### Crystals of space group Fd-3m that contain nitrogen compared by density and lattice parameter a

For 9 crystals of space group Fd-3m that contain nitrogen, the density and lattice parameter a shown below come from calculations with MACE-MPA-0, run in MACE. The mean atomic mass is not a result of the calculations. It follows directly from the chemical formula.

| crystal | density (g/cm³) | mean atomic mass (u) | a (Å) |
|---|---|---|---|
| Fe3Mo3N | 9.275 | 67.1 | 11.0374 |
| Zr3N4 | 5.668 | 47.1 | 9.1763 |
| Sn3N4 | 7.368 | 58.9 | 9.0576 |
| Hf3N4 | 10.691 | 84.5 | 9.0245 |
| ScGaN2 | 5.587 | 35.7 | 8.7874 |
| TiNbN2 | 6.877 | 42.2 | 8.6715 |
| ScAlN2 | 4.136 | 25.0 | 8.6273 |
| Ge3N4 | 6.313 | 39.1 | 8.3224 |
| Si3N4 | 3.908 | 20.0 | 7.8129 |

Hf3N4 tops the list for density with 10.691 g/cm³, while Si3N4 comes last with 3.908 g/cm³. As a rule, mean atomic mass and density rise together in this table.

Zr3N4 and TiNbN2 go against this tendency. Zr3N4 has the higher mean atomic mass (47.1 u against 42.2 u), yet its density is lower than that of TiNbN2: 5.668 g/cm³ compared with 6.877 g/cm³. The explanation is space. Each atom of Zr3N4 occupies 13.798 Å³, compared with 10.188 Å³ in TiNbN2, and that more than offsets the greater mass of its atoms. The density climbs steadily along Si3N4 3.908 g/cm³, Ge3N4 6.313 g/cm³, Sn3N4 7.368 g/cm³, where one element is swapped for the next one down its group.